Calculated values of density and volume per atom for crystals that contain oxygen

The table lists 12 crystals that contain oxygen together with their density and volume per atom, calculated with PBE+D4 in CP2K 2026.2. The column of mean atomic masses does not derive from the calculations. It follows from the composition given by the formula.

| crystal | density (g/cm³) | mean atomic mass (u) | volume per atom (Å³) |
|---|---|---|---|
| LiNO3 (R-3c) | 2.32 | 14 | 9.9 |
| NaNO2 (Imm2) | 2.11 | 17 | 13.6 |
| SiO2 (P3_221) | 2.71 | 20 | 12.3 |
| MgO (rock salt) | 3.47 | 20 | 9.6 |
| AgPH2O2 (C2/m) | 3.58 | 29 | 13.3 |
| MgZnO2 (P-4m2) | 4.13 | 30 | 12.2 |
| Ba2H3NO6 (P-62m) | 3.92 | 32 | 13.7 |
| In2SiO5 (Pnma) | 5.11 | 42 | 13.7 |
| Cu2O (antifluorite) | 7.01 | 48 | 11.3 |
| Rb3K3Ag2O2 (P4mm) | 3.10 | 62 | 33.3 |
| Rb3K3Ag2O2 (P-4m2) | 3.10 | 62 | 33.3 |
| Cu2BiSbO4 (P2_1/m) | 7.46 | 65 | 14.5 |

The mean atomic mass and the volume per atom tend to rise together across the table. The tendency does not hold for Cu2O and NaNO2. With a mean atomic mass of 48 u, Cu2O exceeds NaNO2 (17 u), but the volume per atom of Cu2O, 11.3 Å³, is smaller than that of NaNO2, 13.6 Å³. A mean volume per atom of 26.6 Å³ is found for the 3 crystals that contain silver, and one of 12.3 Å³ for the rest.